### Computed minimum direct gap and formation energy of crystals of three elements

The table below lists minimum direct gap and formation energy for 11 crystals of three elements. These are calculated values, obtained with PBE using GPAW. The average atomic mass is just a consequence of the composition, so it is not an output of the calculations.

\begin{tabular}{lrrrr}
\hline
crystal & structure & minimum direct gap (eV) & formation energy (eV/atom) & mean atomic mass (u) \\
\hline
LuYO3 & R32 & 4.3 & -3.50 & 62.37 \\
HfSn3F10 & Pmmm & 2.4 & -2.63 & 51.76 \\
CsBaBr3 & Pnma & 4.5 & -2.15 & 101.99 \\
Cs2BrCl & P4/mmm & 4.5 & -1.91 & 95.29 \\
K4Br3Cl & Cmmm & 4.0 & -1.81 & 53.94 \\
K2SnCl6 & P2\_1/c & 2.9 & -1.52 & 45.51 \\
ZnSnO3 & Ibam & 1.4 & -1.33 & 46.42 \\
Ti3Si3N8 & Pm & 2.0 & -1.07 & 24.28 \\
In2TeS & Pmn2\_1 & 1.2 & -0.37 & 97.32 \\
BiSbS3 & Cc & 1.6 & -0.24 & 85.38 \\
Cu3BrCl2 & Immm & 0.6 & -0.21 & 56.91 \\
\hline
\end{tabular}

On the whole, the formation energy goes down as the minimum direct gap goes up: where the minimum direct gap is larger, the formation energy is usually lower. Cs2BrCl goes against this. Its minimum direct gap is larger than that of HfSn3F10 (4.5 eV against 2.4 eV), yet its formation energy is higher (−1.91 eV/atom against −2.63 eV/atom).